Logged here are 11 crystals that contain cobalt with their maximum atomic spin moment and maximum atomic orbital moment, computed at the PBEsol+SOC level using VASP 6.6.1. Before these calculations, all structures were relaxed with r2SCAN. Mean atomic masses are worked out from the formulae alone and are not part of the computed results.

| crystal | structure | mean atomic mass (u) | max. spin moment of an atom (μB) | max. orbital moment of an atom (μB) |
|---|---|---|---|---|
| CdCoO2 | P4/nmm | 51 | 2.570 | 0.248 |
| MnCo5Pt2 | I4/mmm | 92 | 3.094 | 0.086 |
| SrCaCo8Sn4 | I422 | 77 | 1.345 | 0.082 |
| CoPt3 | Cu3Au type | 161 | 1.902 | 0.066 |
| HfV3Co4 | Im-3m | 71 | 1.083 | 0.046 |
| VCo | CsCl type | 55 | 1.209 | 0.040 |
| TiNbCo4 | Pmma | 63 | 0.588 | 0.040 |
| CoPtH6 | R-3 | 33 | 0.841 | 0.025 |
| Co8BC3 | C2/m | 43 | 0.366 | 0.019 |
| Ga4CoIr3 | Im-3m | 114 | 0.601 | 0.019 |
| VCo2SiGe | Cmcm | 54 | 0.786 | 0.004 |

For maximum atomic orbital moment, the extremes are CdCoO2 at 0.248 μB and VCo2SiGe at 0.004 μB, the former being the largest and the latter the smallest in the set. By and large, the maximum atomic spin moment rises with the maximum atomic orbital moment. Crystals whose maximum atomic orbital moment is larger tend to have a maximum atomic spin moment that is larger. TiNbCo4 goes against this: its maximum atomic orbital moment is larger than that of VCo2SiGe (0.040 μB against 0.004 μB), yet its maximum atomic spin moment is smaller (0.588 μB against 0.786 μB).